Below you will find mean nearest-neighbour distance and formation energy of 9 crystals that contain indium. The numbers come from r2SCAN+SOC calculations run in the unnamed code. The mean atomic mass column is worked out from the formula and is not an output of the calculations.

| crystal | structure | mean atomic mass (u) | mean nearest-neighbour distance (Å) | formation energy (eV/atom) |
|---|---|---|---|---|
| Hf3InN4 | Pm-3m | 88.3 | 2.2891 | -1.26 |
| In7Au4Pd | P-43m | 141.5 | 2.8042 | -0.28 |
| InMo3 | P4/mmm | 100.7 | 2.7474 | 0.24 |
| Al3Ga2InSb6 | P3m1 | 88.8 | 2.6825 | -0.23 |
| Al3InSe4 | Pm-3m | 64.0 | 2.7858 | -0.41 |
| In2CuSbSe2 | I-4m2 | 95.5 | 2.5841 | -0.40 |
| In3Ru2Pb | Pmma | 125.6 | 2.7613 | 0.01 |
| InCuSn | R-3m | 99.0 | 2.7290 | -0.01 |
| In2TeS2 | Cc | 84.3 | 2.5141 | -0.62 |

Of all the crystals listed, InMo3 has the highest formation energy (0.24 eV/atom) and Hf3InN4 the lowest (-1.26 eV/atom). Sorting by formation energy mostly sorts by mean atomic mass as well: crystals with a higher formation energy generally show a higher mean atomic mass. The trend breaks for InMo3 and In7Au4Pd. With 0.24 eV/atom against -0.28 eV/atom, the formation energy of InMo3 is higher, while its mean atomic mass of 100.7 u is lower than the 141.5 u of In7Au4Pd.